Here are 8 sheets that contain selenium. The minimum direct gap and work function in each row come from PBEsol calculations run in GPAW 26.7.0.

| crystal | minimum direct gap (eV) | work function (eV) |
|---|---|---|
| InSbSe3 | 1.23 | 5.4 |
| TiSnSe2S2 | 0.99 | 5.9 |
| Hf2Sn2Se5S3 | 1.16 | 6.1 |
| TiSeS | 0.77 | 5.5 |
| HfTiSe2S2 | 0.66 | 5.5 |
| GeSeS | 0.70 | 5.7 |
| Ti2Se3S | 0.38 | 5.4 |
| GaSbSe3 | 1.14 | 5.2 |

The work function and the minimum direct gap vary here without any clear connection. The minimum direct gap ranges from 0.38 eV for Ti2Se3S up to 1.23 eV for InSbSe3.